# Calculated mean nearest-neighbour distance and density of crystals of space group Pm-3m

This table covers 9 crystals of space group Pm-3m. For each, it gives the mean nearest-neighbour distance and density, calculated with LDA in CP2K.

```
crystal,mean nearest-neighbour distance (Å),density (g/cm³)
YGa3N4,2.215,6.8
La3YAs4,2.995,6.2
Sc4As3P,2.661,4.8
Ti3AlN,2.193,4.6
Mg3ZnO4,2.105,4.5
Ca3AsI3,3.039,4.3
Ca3AsBr3,2.900,3.7
Ca3AsF3,2.628,2.9
Ca3AsCl3,2.814,2.8
```

YGa3N4 has the highest density, 6.8 g/cm³. Ca3AsCl3 has the lowest density, 2.8 g/cm³. The mean nearest-neighbour distance does not follow the density in any clear way here. Along Ca3AsF3 2.9 g/cm³, Ca3AsCl3 2.8 g/cm³, Ca3AsBr3 3.7 g/cm³, Ca3AsI3 4.3 g/cm³, the density changes direction. The series differs in one element, which moves down its group. The mean density is 3.4 g/cm³ among the 4 crystals that contain calcium and 5.4 g/cm³ among the remaining ones.